**Properties of crystals that contain lead: density of states near the Fermi level and density**

Calculations with r2SCAN, performed in the unnamed code, provide the density of states near the Fermi level and density of the 9 crystals that contain lead shown below.

| crystal | DOS within 0.2 eV of the Fermi level (states/eV per atom) | density (g/cm³) |
|---|---|---|
| ThPb (I4_1/amd) | 0.882 | 11.845 |
| ThPb (P4/mmm) | 0.642 | 12.113 |
| BaPbO3 (R3m) | 0.204 | 8.244 |
| Ti4ZnPbN2 (P-6m2) | 0.578 | 7.278 |
| ThPb (CsCl type) | 1.668 | 11.992 |
| BaPbNCl (Pmm2) | 0.252 | 5.985 |
| PbS (CsCl type) | 0.216 | 8.261 |
| BaPb5 (P6/mmm) | 0.462 | 9.737 |
| SiGe2Pb3 (P3m1) | 0.112 | 7.035 |

A higher density tends to go with a higher density of states near the Fermi level, although the relation is not strict. Against this tendency, the density of states near the Fermi level of BaPbO3 is lower than that of BaPbNCl, 0.204 states/eV per atom as opposed to 0.252 states/eV per atom, even though BaPbO3 has the higher density of the two (8.244 g/cm³ as opposed to 5.985 g/cm³).